We report calculated volume per atom and density for 17 crystals with the rock-salt structure. Calculations used RPBE+D4 in VASP. Mean atomic mass is determined by the formula and was not computed.

```
crystal  volume per atom (Å³)  density (g/cm³)  mean atomic mass (u)
CdSe                    22.50              7.1                  95.7
NiO                      9.43              6.6                  37.3
MnS                     15.17              4.8                  43.5
BiTe                    32.43              8.6                 168.3
CdS                     19.52              6.1                  72.2
NaF                     13.58              2.6                  21.0
AlN                      8.06              4.2                  20.5
LiCl                    16.46              2.1                  21.2
HgTe                    27.15             10.0                 164.1
CdO                     13.40              8.0                  64.2
BaS                     33.40              4.2                  84.7
GaN                      9.27              7.5                  41.9
KBr                     38.61              2.6                  59.5
WGe                     16.65             12.8                 128.2
InP                     20.19              6.0                  72.9
InAs                    22.59              7.0                  94.9
FeO                      9.85              6.1                  35.9
```

The largest volume per atom is found for KBr, the smallest volume per atom for AlN. A higher mean atomic mass is mostly accompanied by a larger volume per atom. WGe deviates from this trend: its mean atomic mass (128.2 u) exceeds that of KBr (59.5 u), yet its volume per atom (16.65 Å³) is smaller than that of KBr (38.61 Å³). For CdO 13.40 Å³, CdS 19.52 Å³, CdSe 22.50 Å³, where a single element is replaced by its heavier homologue, the volume per atom rises at every step.